# Point defects in crystals that contain aluminium: calculated maximum shift of a host atom and defect formation energy

I ran PET-OMat-S+D3(BJ) calculations in UPET for 12 point defects in crystals that contain aluminium, and the table below gives the maximum shift of a host atom and defect formation energy that came out of them.

| crystal | crystal structure | defect | max. shift of a host atom (Å) | defect formation energy (eV) |
|---|---|---|---|---|
| AlGa2In3As3P3 | P31m | H interstitial, cell of 37 atoms | 0.8 | 1.00 |
| AlGa7Se5S3 | P3m1 | S-on-Se antisite (site 5 of 5), cell of 48 atoms | 0.1 | -0.36 |
| ScAl3O6 | P-3m1 | Al-on-Sc antisite, cell of 40 atoms | 0.1 | 1.44 |
| Al2GaB3P3N3 | P-62m | P vacancy, cell of 35 atoms | 0.2 | 5.76 |
| AlGa3P4 | P-43m | P vacancy, cell of 31 atoms | 0.2 | 3.41 |
| Sc2AlInN4 | P2/m | Sc-on-In antisite, cell of 32 atoms | 0.1 | -4.74 |
| GaAlAs2 | Cm | As vacancy (site 1 of 4), −0.8% biaxial strain in the (100) plane, cell of 31 atoms | 0.6 | 3.18 |
| GaAlP2 | P3m1 | P-on-Ga antisite, cell of 36 atoms | 0.1 | 2.44 |
| Y6AlGaC2 | Fm-3m | Y vacancy, cell of 29 atoms | 0.1 | 3.97 |
| Al2SeS | P-6m2 | Al-on-Se antisite, cell of 32 atoms | 0.4 | 3.60 |
| Al4SbP3 | Amm2 | P vacancy (site 1 of 2), cell of 31 atoms | 0.7 | 3.09 |
| AlSbSe3 | P3m1 | Al interstitial, cell of 36 atoms | 1.8 | -0.20 |

Sorting the table by defect formation energy does not bring the maximum shift of a host atom into any recognisable order. The P vacancy in Al2GaB3P3N3 comes out with the highest defect formation energy in the table (5.76 eV), and the Sc-on-In antisite in Sc2AlInN4 with the lowest defect formation energy (-4.74 eV).

The defect energies are for neutral defects, with atoms exchanged with the pure elements.